Films with (001) faces and their calculated band gap and electron affinity

We used VASP with r2SCAN to calculate the band gap and electron affinity of 8 films with (001) faces, and the table summarizes what came out. All structures were relaxed with PBEsol before these calculations.

```
crystal      crystal structure             film  band gap (eV)  electron affinity (eV)
SnTe2(001)                Pa-3            7.5 Å           0.72                    3.70
CaSe(001)            rock salt            5.9 Å           2.88                    2.25
CoSbS(001)               P2_13           11.5 Å           0.32                    4.56
ScN(001)             rock salt            4.5 Å           0.85                    2.58
BaCl2(001)                Pnma            4.7 Å           6.37                    1.76
AgCl(001)            rock salt            5.4 Å           1.86                    4.03
CaTiO3(001)               Pnma            8.0 Å           2.71                    3.69
Si3Ge2(001)               C2/m  5.3 Å, H-capped           2.47                    2.96
```

BaCl2(001) stands out with the largest band gap, 6.37 eV, whereas the smallest value, 0.32 eV, is found for CoSbS(001). On the whole, crystals with a larger band gap tend to have a smaller electron affinity, although the trend is not without exceptions. CaTiO3(001) and ScN(001) run against this tendency. Although the band gap of CaTiO3(001) is larger, 2.71 eV as against 0.85 eV, its electron affinity (3.69 eV) is larger than that of ScN(001) (2.58 eV).